For this report, the mean nearest-neighbour distance, density and formation energy of 10 crystals of space group I4/mmm were calculated with MS-B86bl using VASP, and the results are collected in the following table.

\begin{tabular}{lrrr}
\hline
crystal & mean nearest-neighbour distance (Å) & density (g/cm³) & formation energy (eV/atom) \\
\hline
Sn3Te2Se & 3.06 & 6.3 & -0.273 \\
In8CoCuPd2 & 2.69 & 8.3 & -0.212 \\
Al3Cu4 & 2.52 & 6.1 & -0.203 \\
FeSiGe & 2.37 & 6.6 & -0.176 \\
Ti3Cu4 & 2.58 & 6.9 & -0.163 \\
Au8Sn & 2.90 & 17.7 & -0.025 \\
Ag8Sn & 2.89 & 10.2 & -0.023 \\
Tl4Bi3Sb & 3.37 & 10.7 & 0.015 \\
Ta3Cu4 & 2.59 & 13.3 & 0.068 \\
Nb3Cu4 & 2.61 & 8.7 & 0.142 \\
\hline
\end{tabular}

In most cases, the crystals with a higher formation energy are also the ones whose density is higher, so the two properties tend to rise together. When Nb3Cu4 and Au8Sn are compared, the tendency is reversed: Nb3Cu4 has the higher formation energy, 0.142 eV/atom against -0.025 eV/atom, yet its density is lower, 8.7 g/cm³ against 17.7 g/cm³. The formation energy ranges from -0.273 eV/atom for Sn3Te2Se, which has the lowest formation energy, up to 0.142 eV/atom for Nb3Cu4, which has the highest formation energy.